### Work function and density of states near the Fermi level for films that contain oxygen

Included here are 8 films that contain oxygen, each with its work function and density of states near the Fermi level. The calculations were carried out in VASP at the PBEsol level. Structures were taken as relaxed with PBE prior to the calculations reported here.

| crystal | crystal structure | film | work function (eV) | DOS within 0.2 eV of the Fermi level (states/eV per atom) |
|---|---|---|---|---|
| SrCdFeO4(001) | – | 12 Å, Cd at the surface | 4.631 | 0.28 |
| LiInO(110) | P4/mmm | 4.3 Å | 3.833 | 0.23 |
| CoPdO2(10-10) | R-3m | 6.6 Å | 5.107 | 0.71 |
| Hf3O8(010) | Cmmm | 16.8 Å | 6.827 | 1.29 |
| ZrTi2O(100) | Cmmm | 11.7 Å | 3.925 | 0.99 |
| Ti2O(10-10) | CdI2 type | 15.5 Å | 3.659 | 0.94 |
| IrO2(001) | rutile | 8.0 Å | 5.106 | 0.88 |
| WO2(100) | rutile | 12.5 Å | 6.068 | 0.30 |

No consistent link between density of states near the Fermi level and work function is apparent in these data. The values of work function span from 3.659 eV (Ti2O(10-10)) up to 6.827 eV (Hf3O8(010)).